### A computational survey of band gaps in crystals of space group R3m

For 16 crystals of space group R3m, the band gaps given below were computed with FLEUR at the revPBE level. The crystal structures entering these calculations had been optimized with PBE. The mean atomic mass requires no calculation and is obtained from the chemical formula.

| crystal | mean atomic mass (u) | band gap (eV) |
|---|---|---|
| SrTiO3 | 36.7 | 2.167 |
| GaAlP2 | 39.7 | 1.684 |
| CrMoCN | 43.5 | 0.000 |
| BaTiO3 | 46.6 | 2.634 |
| HfTi3NbN5 | 48.5 | 0.000 |
| ZrMoCN | 53.3 | 0.000 |
| GaBAs2 | 57.6 | 0.224 |
| CuAgCl2 | 60.6 | 0.425 |
| Nb3V3Fe2 | 67.9 | 0.000 |
| GdYO2 | 69.5 | 0.000 |
| HfMoCN | 75.1 | 0.000 |
| SnSeS | 76.6 | 0.688 |
| GaBSb2 | 81.0 | 0.000 |
| YTlSeS | 101.1 | 1.479 |
| LaTlSeS | 113.6 | 1.994 |
| LuTlSeS | 122.6 | 1.190 |

The present results reveal no clear association between mean atomic mass and band gap. The mean band gap is 0.000 eV for the 4 crystals that contain nitrogen and 1.040 eV for all others.

It is well established that revPBE tends to underestimate band gaps relative to measurement.